The following table collects density, formation energy and volume per atom for 11 crystals of space group P6_3/mmc. These are calculated values, obtained with PET-MAD-S 1.6 using UPET. Unlike the other columns, the mean atomic mass does not come from the calculations but from the formula of each crystal.

| crystal | density (g/cm³) | formation energy (eV/atom) | mean atomic mass (u) | volume per atom (Å³) |
|---|---|---|---|---|
| IrSiGe | 11.122 | 0.580 | 98 | 14.58 |
| InSiPb | 7.848 | 0.431 | 117 | 24.69 |
| Mo3C2 | 8.482 | 0.129 | 62 | 12.21 |
| CaHgAs | 7.205 | -0.605 | 105 | 24.25 |
| CdSe | 5.793 | -0.682 | 96 | 27.43 |
| La2Sn | 6.961 | -0.735 | 132 | 31.53 |
| Ti2InC | 6.156 | -0.830 | 56 | 15.01 |
| Zr3AlC2 | 5.612 | -0.889 | 54 | 16.01 |
| Ba3BiN | 6.135 | -1.043 | 127 | 34.37 |
| CsZrBr3 | 4.649 | -1.753 | 93 | 33.13 |
| ScN | 3.676 | -2.097 | 29 | 13.32 |

Among the crystals in the table, IrSiGe has the highest formation energy (0.580 eV/atom), and ScN has the lowest formation energy (-2.097 eV/atom). There is a tendency in the table for the density to be higher where the formation energy is higher. CdSe and Ti2InC are one example that goes against this tendency. CdSe has the higher formation energy (-0.682 eV/atom against -0.830 eV/atom), but its density is lower: 5.793 g/cm³ against 6.156 g/cm³.